## Crystals of space group P6_3/mmc that contain bromine: mean nearest-neighbour distance and density

Using VASP 6.6.1 with PBEsol, the mean nearest-neighbour distance and density were calculated for 13 crystals of space group P6_3/mmc that contain bromine, and the results are collected in the table below. The mean atomic mass in the table is not a result of the calculations. It follows directly from the formula of each crystal.

| crystal | mean nearest-neighbour distance (Å) | mean atomic mass (u) | density (g/cm³) |
|---|---|---|---|
| CsCaBr3 | 3.06 | 82.5 | 3.8 |
| CuBr | 2.36 | 71.7 | 5.7 |
| CsCuBr3 | 2.78 | 87.2 | 5.0 |
| RbVBr3 | 2.81 | 75.2 | 4.2 |
| CsTiBr3 | 2.84 | 84.1 | 4.7 |
| RbTaBr3 | 2.84 | 101.2 | 5.8 |
| RbZnBr3 | 2.82 | 78.1 | 4.4 |
| RbNbBr3 | 2.84 | 83.6 | 4.8 |
| MgBrF | 2.13 | 41.1 | 3.0 |
| CsBr | 3.53 | 106.4 | 3.1 |
| K3Mo2BrO7 | 2.13 | 38.5 | 3.4 |
| CsVBr3 | 2.83 | 84.7 | 4.6 |
| CsHgBr3 | 3.02 | 114.6 | 5.5 |

When the crystals are compared, those with a higher mean atomic mass usually also show a larger mean nearest-neighbour distance, though there may be exceptions. An exception is CsCuBr3: its mean atomic mass is higher than that of CsCaBr3 (87.2 u against 82.5 u), yet its mean nearest-neighbour distance is smaller (2.78 Å against 3.06 Å).